Density, mean nearest-neighbour distance and minimum optical phonon frequency of elemental crystals

Below are density, mean nearest-neighbour distance and minimum optical phonon frequency of 6 elemental crystals, calculated with PBE+D3 using CP2K.

```
crystal	density (g/cm³)	mean nearest-neighbour distance (Å)	min. optical phonon at Γ (cm⁻¹)
S (P3_121)	2.059	2.09	112
Te (P3_221)	6.338	2.94	80
Te (P3_121)	6.347	2.95	79
In (Cmce)	6.408	2.89	48
Sb (R-3m)	6.429	2.95	103
Au (hcp)	19.030	2.87	34
```

S has the highest minimum optical phonon frequency (112 cm⁻¹), Au the lowest (34 cm⁻¹). Where the density is higher, the minimum optical phonon frequency is mostly lower. Sb and Te (P3_121) go against this: Sb has the higher density (6.429 g/cm³ vs 6.347 g/cm³), yet its minimum optical phonon frequency is higher (103 cm⁻¹ vs 79 cm⁻¹). Similar density does not mean similar minimum optical phonon frequency: In and Sb have 6.408 g/cm³ and 6.429 g/cm³, but 48 cm⁻¹ and 103 cm⁻¹.